### Volumes per atom of crystals that contain zirconium

The table lists the volumes per atom of 7 crystals that contain zirconium, as calculated with PBEsol in GPAW 26.7.0. Unlike the other values, the mean atomic mass follows from the chemical formula.

```json
[
  {"crystal": "ZrHfAlPd", "structure": "F-43m", "mean atomic mass (u)": 100.78, "volume per atom (Å³)": 17.88},
  {"crystal": "Zr2TiNbN4", "structure": "Pmmm", "mean atomic mass (u)": 47.41, "volume per atom (Å³)": 10.86},
  {"crystal": "ZrNi2Si2", "structure": "I4/mmm", "mean atomic mass (u)": 52.96, "volume per atom (Å³)": 13.45},
  {"crystal": "ZrInC2", "structure": "P2/m", "mean atomic mass (u)": 57.52, "volume per atom (Å³)": 13.15},
  {"crystal": "La2Zr2O7", "structure": "Fd-3m", "mean atomic mass (u)": 52.02, "volume per atom (Å³)": 14.05},
  {"crystal": "Zr2Pb2Te3Se3", "structure": "Amm2", "mean atomic mass (u)": 121.66, "volume per atom (Å³)": 31.65},
  {"crystal": "Zr2CN", "structure": "P-3m1", "mean atomic mass (u)": 52.12, "volume per atom (Å³)": 12.23}
]
```

The volume per atom is mostly larger where the mean atomic mass is higher. This tendency is not followed by ZrInC2 and La2Zr2O7. Although ZrInC2 has the higher mean atomic mass (57.52 u against 52.02 u), its volume per atom is smaller (13.15 Å³ against 14.05 Å³). Whether each of these crystals can actually be made is not shown by such calculations, and some are known only on paper.